Transverse speed of sound, volume per atom and elastic constant C13 for crystals of space group P4/mmm

For 16 crystals of space group P4/mmm, the table gives the transverse speed of sound, volume per atom and elastic constant C13, as calculated with MACE-MPA-0 in MACE.

```
crystal    transverse speed of sound (km/s)  volume per atom (Å³)  C13 (GPa)
Na2NbSbO6                              4.65                 12.65      66.16
TaAlPb2O6                              3.20                 12.71     115.58
Ba2AlSbO6                              3.71                 13.37      92.65
Al2CuRu3                               3.50                 13.39     156.78
Li5TiAs2N                              3.35                 13.94      31.10
BaNb2SnO6                              2.79                 14.13     120.02
CsYHf2O6                               3.20                 14.17      95.17
AlCuPt6                                2.07                 14.90     189.11
Al5Ni                                  3.07                 15.00      77.13
TiTaRu2                                2.23                 15.15     203.08
TaNbRu2                                2.32                 16.23     142.93
InAgPt6                                1.75                 16.29     159.67
TiAg3                                  1.71                 17.74      83.37
BaHfSO2                                2.84                 18.30      37.59
CdSnS2                                 2.01                 22.87      35.19
HgCdSe2                                1.61                 24.24      37.08
```

Transverse speed of sound and volume per atom mostly run opposite: a higher transverse speed of sound usually means a smaller volume per atom. This does not hold for BaHfSO2 and AlCuPt6. The transverse speed of sound of BaHfSO2, 2.84 km/s, exceeds the 2.07 km/s of AlCuPt6, but the volume per atom of BaHfSO2 is larger: 18.30 Å³ against 14.90 Å³. Mean volume per atom: 13.87 Å³ for the 5 crystals that contain aluminium, 16.88 Å³ for the rest. The volume per atom is largest for HgCdSe2 (24.24 Å³) and smallest for Na2NbSbO6 (12.65 Å³).